## Defect formation energy and maximum gap near the Fermi level of selected selenium vacancies

The following table summarizes calculated defect formation energy and maximum gap near the Fermi level for 17 selenium vacancies. The calculations employed PBE+D3(BJ) as implemented in VASP.

```
crystal,crystal structure,defect,defect formation energy (eV),max. gap near the Fermi level (eV)
W3MoSe8,P-6m2,"Se vacancy (site 3 of 4), cell of 35 atoms",3.161,0.66
W4Se7S,P3m1,"Se vacancy (site 4 of 7), cell of 35 atoms",3.081,0.78
Mo4Se7S,Pm,"Se vacancy (site 2 of 7), cell of 23 atoms",3.070,0.29
W3MoSe7S,P3m1,"Se vacancy (site 4 of 7), cell of 35 atoms",3.048,0.48
W3MoSe5S3,P3m1,"Se vacancy (site 5 of 5), cell of 35 atoms",2.980,0.28
Ga7InSe8,P3m1,"Se vacancy (site 1 of 8), cell of 47 atoms",2.940,0.29
WSeS,P-6m2,"Se vacancy, cell of 23 atoms",2.848,0.69
Mo2SeS3,P3m1,"Se vacancy, cell of 23 atoms",2.741,0.23
Ga4Se3S,P3m1,"Se vacancy (site 3 of 3), −2.4% biaxial strain in the (0001) plane, cell of 31 atoms",2.469,0.43
Ga2SeS,P6_3mc,"Se vacancy, −1.5% biaxial strain in the (0001) plane, cell of 31 atoms",2.398,0.51
WSe2,P6_3/mmc,"Se vacancy, −4.5% biaxial strain in the (0001) plane, cell of 23 atoms",2.358,0.61
GaSe,P-6m2,"Se vacancy (site 1 of 2), cell of 31 atoms",1.809,0.33
Ga3InTeSe3,P3m1,"Se vacancy (site 2 of 3), −2.4% biaxial strain in the (0001) plane, cell of 31 atoms",1.771,0.27
HfSn2Se6,C2/m,"Se vacancy (next to 1 Hf and 2 Sn), cell of 26 atoms",1.543,0.23
SiSe2,Ibam,"Se vacancy, cell of 47 atoms",1.522,1.50
HfSe2,CdI2 type,"Se vacancy, cell of 26 atoms",1.504,0.70
Bi2Se3,Pnma,"Se vacancy (site 2 of 3), cell of 39 atoms",1.062,0.36
```

The defect formation energy and the maximum gap near the Fermi level do not appear to be correlated in any systematic way for these crystals. A similar defect formation energy does not imply a similar maximum gap near the Fermi level, as the case of the Se vacancy in HfSn2Se6 (1.543 eV, 0.23 eV) and the Se vacancy in SiSe2 (1.522 eV, 1.50 eV) shows. All defects are neutral, and their energies refer to the exchange of atoms with the pure elements.